## Work function and density of states near the Fermi level of films with (11-20) faces

The table below lists the work function and density of states near the Fermi level of 9 films with (11-20) faces, all calculated with PBE in SIESTA 5.4.2. The geometries entering these calculations come from an earlier relaxation with PBEsol.

| crystal | crystal structure | film | work function (eV) | DOS within 0.2 eV of the Fermi level (states/eV per atom) |
|---|---|---|---|---|
| BaSi2(11-20) | P6/mmm | 6.1 Å | 2.84 | 0.5 |
| Zr3TaW2C6(11-20) | – | 9 Å, Ta at the surface | 3.12 | 0.5 |
| TiNbN2(11-20) | P-6m2 | 7.3 Å | 3.50 | 0.5 |
| NbN(11-20) | NiAs type | 7.4 Å | 3.61 | 0.5 |
| VAl(11-20) | WC type | 5.5 Å | 3.81 | 1.1 |
| W2MoN3(11-20) | P-6m2 | 7.1 Å | 4.25 | 0.6 |
| Mn2NiAuSb2(11-20) | R3m | 6.4 Å | 4.30 | 0.5 |
| Al2Ga2PdGe(11-20) | R3m | 4.3 Å | 4.36 | 0.4 |
| WP(11-20) | WC type | 8.0 Å | 4.46 | 0.8 |

The work function ranges from 2.84 eV for BaSi2(11-20) to 4.46 eV for WP(11-20). The work function does not follow the density of states near the Fermi level in any recognisable way here.